This data set holds 12 crystals of two elements with their elastic constant C12 and formation energy, all calculated with r2SCAN+D3(BJ) using VASP 6.6.1.

```
crystal	structure	C12 (GPa)	formation energy (eV/atom)
PI3	P6_3	4	-0.33
CuI	wurtzite	41	-0.34
PtSe2	CdI2 type	58	-0.45
HgI	I4/mmm	15	-0.48
Mg3Sb2	P-3m1	42	-0.48
PtS2	CdI2 type	65	-0.51
CdSe	P6_3/mmc	67	-0.63
CaH2	fluorite	20	-0.67
Mg3P2	P-3m1	60	-0.80
HfTe2	CdI2 type	15	-0.99
HgF	I4/mmm	36	-1.35
TiS2	CdI2 type	32	-1.58
```

The table showed no evident trend linking the formation energy to the elastic constant C12. Of the crystals in the table, 3 contain iodine. Their mean formation energy was −0.38 eV/atom, against −0.83 eV/atom for the others.